# Calculated elastic constant C33 and Poisson's ratio of crystals that contain boron

The table below collects the elastic constant C33 and Poisson's ratio of 7 crystals that contain boron, all of them calculated with PET-OMAD-S in UPET.

| crystal | C33 (GPa) | Poisson's ratio |
|---|---|---|
| ZnB12C2 (R-3m) | 649.71 | 0.134 |
| InBPN (P3m1) | 324.97 | 0.287 |
| YB2 (P6/mmm) | 312.58 | 0.152 |
| B6Sb (R-3m) | 307.48 | 0.186 |
| InBAs2 (P-4m2) | 144.38 | 0.304 |
| InBSb2 (P-4m2) | 105.12 | 0.310 |
| GaAg2BSe4 (I-4) | 75.52 | 0.382 |

A tendency can be seen between the two properties, in that a higher elastic constant C33 usually comes with a lower Poisson's ratio. Compare InBPN and YB2. Although the elastic constant C33 of InBPN is higher (324.97 GPa against 312.58 GPa), its Poisson's ratio (0.287) is higher than the 0.152 of YB2. Averaged over the 3 crystals that contain indium, the Poisson's ratio comes to 0.300, compared with 0.213 for the remainder. The Poisson's ratios range from 0.134 for ZnB12C2 up to 0.382 for GaAg2BSe4.